## C-axis Drude plasma energy and electron mean free path at 300 K of crystals of space group I4/mmm

This table holds 9 crystals of space group I4/mmm. Each row gives the c-axis Drude plasma energy and electron mean free path at 300 K, calculated with r2SCAN in the unnamed code.

| crystal | c-axis Drude plasma energy (eV) | electron mean free path at 300 K (nm) |
|---|---|---|
| VNi3 | 3.943 | 10 |
| TiTaAl2 | 4.990 | 8 |
| AuPt2 | 5.624 | 7 |
| Hf3C2N | 5.640 | 12 |
| NbW2 | 6.466 | 28 |
| Au3Pt | 7.355 | 43 |
| InCuPd2 | 8.556 | 32 |
| Pt2Sn | 8.643 | 22 |
| Au | 9.122 | 30 |

At the top of the c-axis Drude plasma energy scale stands Au, with 9.122 eV. At the bottom stands VNi3, with 3.943 eV. The table shows a trend. The electron mean free path at 300 K is usually longer in crystals whose c-axis Drude plasma energy is higher. An exception is AuPt2 against VNi3. Its c-axis Drude plasma energy is higher (5.624 eV against 3.943 eV), yet its electron mean free path at 300 K is shorter (7 nm against 10 nm).